### Calculated effective electron mass, volume per atom and formation energy of crystals that contain scandium

The following table holds calculated values of the effective electron mass, volume per atom and formation energy for 8 crystals that contain scandium. The calculations were done with PBE+D3(BJ) in VASP 6.6.1. The column with the mean atomic mass is given by the formula alone and is not a calculated result.

| crystal | structure | electron mass (mₑ) | volume per atom (Å³) | mean atomic mass (u) | formation energy (eV/atom) |
|---|---|---|---|---|---|
| ScInSe3 | P3m1 | 0.177 | 26.2 | 79.34 | -1.081 |
| ScAlTeSe2 | R3m | 0.426 | 24.1 | 71.50 | -1.043 |
| Sc3InSe3S3 | R3m | 0.583 | 22.5 | 58.28 | -1.501 |
| La3Sc2GaTe9 | P31m | 0.603 | 36.9 | 114.98 | -1.003 |
| ScH4NF4 | I4/mcm | 0.607 | 10.2 | 13.90 | -2.129 |
| ScB5N6 | R32 | 0.689 | 9.5 | 15.25 | -0.994 |
| ScAlB10N12 | Imm2 | 0.702 | 9.5 | 14.51 | -1.029 |
| ScAlO3 | R3m | 0.750 | 11.2 | 23.99 | -2.957 |

A tendency can be seen for the mean atomic mass to be higher where the volume per atom is larger. Against this tendency, ScH4NF4 has a larger volume per atom than ScB5N6 (10.2 Å³ against 9.5 Å³) and still a lower mean atomic mass (13.90 u against 15.25 u). The mean volume per atom is 9.7 Å³ among the 3 crystals that contain nitrogen and 24.2 Å³ among the others.